Results for crystals of space group I-42d: lattice parameter a and minimum optical phonon frequency

This table covers 7 crystals of space group I-42d. Their lattice parameter a and minimum optical phonon frequency come from PBEsol calculations run in CP2K.

```
crystal  a (Å)  min. optical phonon at Γ (cm⁻¹)
In2SnTe   6.63                             30.2
Lu2SnTe   6.60                             18.1
LiGaS2    5.56                            109.2
Sc2SnTe   6.39                            -26.0
AgPN2     4.82                             94.6
SiO2      4.95                            142.2
InAgS2    5.83                             32.5
```

As the minimum optical phonon frequency increases, the lattice parameter a mostly decreases. In2SnTe and Sc2SnTe run against this tendency: In2SnTe has the higher minimum optical phonon frequency (30.2 cm⁻¹ against -26.0 cm⁻¹), yet its lattice parameter a is larger, 6.63 Å against 6.39 Å. Negative values in the phonon table denote imaginary frequencies. They show that the structure is not stable in this form.